# Crystals of four elements: elastic constant C44, minimum optical phonon frequency and mean nearest-neighbour distance

For 6 crystals of four elements I calculated the elastic constant C44, minimum optical phonon frequency and mean nearest-neighbour distance with BLYP, using SIESTA, and collected the results below. The mean atomic mass is simply taken from each formula and isn't part of the calculated results.

| crystal | structure | mean atomic mass (u) | C44 (GPa) | min. optical phonon at Γ (cm⁻¹) | mean nearest-neighbour distance (Å) |
|---|---|---|---|---|---|
| AlB2PN2 | P3m1 | 17.9 | 102 | 171.28 | 1.682 |
| CsRbSiF6 | F-43m | 40.1 | 6 | 65.35 | 2.067 |
| ScGa2BiO6 | R3 | 48.9 | 38 | 114.87 | 2.039 |
| ScCu2IN2 | I-4m2 | 54.5 | 20 | 93.90 | 2.238 |
| LaGa2BiO6 | R3 | 58.3 | 47 | 104.03 | 2.097 |
| Na2Li4HgPb | P4/mmm | 60.2 | 16 | 42.38 | 3.029 |

Of all the crystals here, CsRbSiF6 has the lowest elastic constant C44, 6 GPa, and AlB2PN2 the highest, 102 GPa. Crystals with a higher minimum optical phonon frequency mostly have a higher elastic constant C44 as well, though not in every case. CsRbSiF6 and Na2Li4HgPb go against this. CsRbSiF6 has the higher minimum optical phonon frequency of the two (65.35 cm⁻¹ against 42.38 cm⁻¹), yet its elastic constant C44 is lower: 6 GPa against 16 GPa.